# Densities of states near the Fermi level computed for a set of crystals of two elements

Below are the densities of states near the Fermi level of 12 crystals of two elements. They were calculated with GPAW, using rSCAN. The crystal structures had been relaxed with PBEsol before these calculations. Unlike the other columns, the mean atomic mass was obtained from the formula alone.

| crystal | structure | mean atomic mass (u) | DOS within 0.2 eV of the Fermi level (states/eV per atom) |
|---|---|---|---|
| TiC | rock salt | 29.9 | 0.129 |
| PtSi | Pnma | 111.6 | 0.218 |
| Ta2C | CdI2 type | 124.6 | 0.230 |
| NiSi2 | fluorite | 38.3 | 0.272 |
| NiCu7 | Fm-3m | 62.9 | 0.298 |
| NbGe2 | P6_222 | 79.4 | 0.408 |
| YAl2 | cubic Laves | 47.6 | 0.528 |
| ScAl2 | cubic Laves | 33.0 | 0.553 |
| VSi | Cmmm | 39.5 | 0.664 |
| CoMo2 | fluorite | 83.6 | 1.203 |
| Hf3Ta2 | P3m1 | 179.5 | 1.203 |
| V2Co | antifluorite | 53.6 | 1.554 |

Of all entries, the density of states near the Fermi level of V2Co was highest (1.554 states/eV per atom), and that of TiC was lowest (0.129 states/eV per atom). In these results, density of states near the Fermi level and mean atomic mass did not appear to be related in any clear way.